**Table of effective electron mass, refractive index and maximum zone-centre phonon frequency without LO shift for crystals of space group Pnma that contain oxygen**

The following table summarises the effective electron mass, refractive index and maximum zone-centre phonon frequency without LO shift of 9 crystals of space group Pnma that contain oxygen, each calculated with PBEsol as implemented in VASP 6.6.1.

| crystal | electron mass (mₑ) | long-wavelength refractive index | max. phonon at Γ, no LO shift (cm⁻¹) |
|---|---|---|---|
| Li2HClO | 0.6 | 1.52 | 3547.23 |
| Li2HIO | 0.4 | 1.70 | 3504.21 |
| AlHO2 | 0.4 | 1.77 | 2594.48 |
| Mg2SiO4 | 0.4 | 1.69 | 964.75 |
| CsClO3 | 2.3 | 1.52 | 948.57 |
| NaTaO3 | 1.4 | 2.31 | 936.85 |
| SrHfO3 | 0.6 | 2.11 | 811.35 |
| SrZrO3 | 0.7 | 2.16 | 777.49 |
| MgGeO3 | 0.4 | 2.01 | 728.04 |

Of all entries, Li2HClO shows the highest maximum zone-centre phonon frequency without LO shift, at 3547.23 cm⁻¹, while MgGeO3 shows the lowest maximum zone-centre phonon frequency without LO shift, at 728.04 cm⁻¹. Looking down the table, one sees that the maximum zone-centre phonon frequency without LO shift mostly runs opposite to the refractive index: crystals with a higher refractive index usually have a lower maximum zone-centre phonon frequency without LO shift. A comparison of NaTaO3 with MgGeO3 runs against this tendency: NaTaO3 has a higher refractive index (2.31 against 2.01), and yet its maximum zone-centre phonon frequency without LO shift, 936.85 cm⁻¹, is higher than the 728.04 cm⁻¹ of MgGeO3. The tendency is broken again by Li2HIO and CsClO3. For Li2HIO we find a higher refractive index than for CsClO3, namely 1.70 against 1.52, and yet a maximum zone-centre phonon frequency without LO shift of 3504.21 cm⁻¹, which is higher than the 948.57 cm⁻¹ found for CsClO3.